Mean nearest-neighbour distance and lattice parameter c across crystals of space group P-6, calculated values

The table below lists the mean nearest-neighbour distance and lattice parameter c of 8 crystals of space group P-6, which I calculated with PBE+D3(BJ) in VASP.

```
crystal     mean nearest-neighbour distance (Å)   c (Å)
Ba3Na3BiP2                                 3.16  4.7921
Sr6AlGaN6                                  2.17  5.3768
Si4PbC7                                    1.70  6.5469
Si4SnC7                                    1.69  6.5111
Si4GeC7                                    1.67  6.5852
AlIn2B3N6                                  1.60  6.7658
Sc2AlB3N6                                  1.59  6.4371
AlGa2B3N6                                  1.56  6.8005
```

Of all entries, AlGa2B3N6 shows the largest lattice parameter c (6.8005 Å), while Ba3Na3BiP2 shows the smallest lattice parameter c (4.7921 Å). Sorting the table by mean nearest-neighbour distance puts most crystals in roughly the reverse order by lattice parameter c, so a larger mean nearest-neighbour distance usually means a smaller lattice parameter c. Not every crystal fits. Compared with Sc2AlB3N6, Si4PbC7 has a larger mean nearest-neighbour distance (1.70 Å versus 1.59 Å) but a larger lattice parameter c (6.5469 Å versus 6.4371 Å).